Calculated Fermi velocity and volume per atom of 10 crystals that contain palladium (r2SCAN+rVV10, VASP).

```
crystal            mean Fermi velocity (×10⁵ m/s)  volume per atom (Å³)
InCuAgPd (F-43m)                            11.69                  15.9
PdTe (rock salt)                            10.06                  21.4
Cu2Pd (I4/mmm)                               9.14                  12.5
InAuPdSn (F-43m)                             7.62                  19.8
PdPtSe2 (R3m)                                6.60                  19.6
PdSe2 (CdI2 type)                            5.36                  19.9
MnFePd2 (I-4m2)                              4.63                  14.1
Ti2Pd (I4/mmm)                               4.49                  15.8
PdPt2 (I4/mmm)                               3.47                  15.1
PdSe (P4_2/mmc)                              2.42                  21.6
```

The volume per atom ranges from 12.5 Å³ for Cu2Pd to 21.6 Å³ for PdSe. Across the table, Fermi velocity and volume per atom vary without a clear relation. Mean volume per atom: 20.4 Å³ for the 3 crystals that contain selenium, 16.4 Å³ for the rest.